Results for crystals of space group P-3m1: net spin moments per atom

The table below lists the net spin moments per atom of 13 crystals of space group P-3m1, calculated with PBE in SIESTA 5.4.2. The column for mean atomic mass came from the formula alone, not from the calculations.

| crystal | net moment per atom (μB) | mean atomic mass (u) |
|---|---|---|
| Cs2HfTiBr6 | 0.189 | 97.16 |
| LiCrS2 | 0.750 | 30.76 |
| La3Al2FeO9 | 0.333 | 44.70 |
| Ni2Pd | 0.587 | 74.60 |
| CoPd | 0.000 | 82.68 |
| MnNiSb2 | 0.761 | 89.29 |
| MnTl2CoI6 | 0.764 | 128.40 |
| TaRu3N4 | 0.000 | 67.52 |
| MnPtTe2 | 0.000 | 126.30 |
| MnTl2CoBr6 | 0.791 | 100.21 |
| MgVAsP | 0.188 | 45.29 |
| NaFe2O3 | 1.500 | 30.45 |
| MnTl2CoCl6 | 0.797 | 73.53 |

Sorting the crystals by net spin moment per atom did not bring the mean atomic mass into any clear order. Although their net spin moments per atom were close, 0.189 μB for Cs2HfTiBr6 and 0.188 μB for MgVAsP, the mean atomic mass differed clearly: 97.16 u against 45.29 u.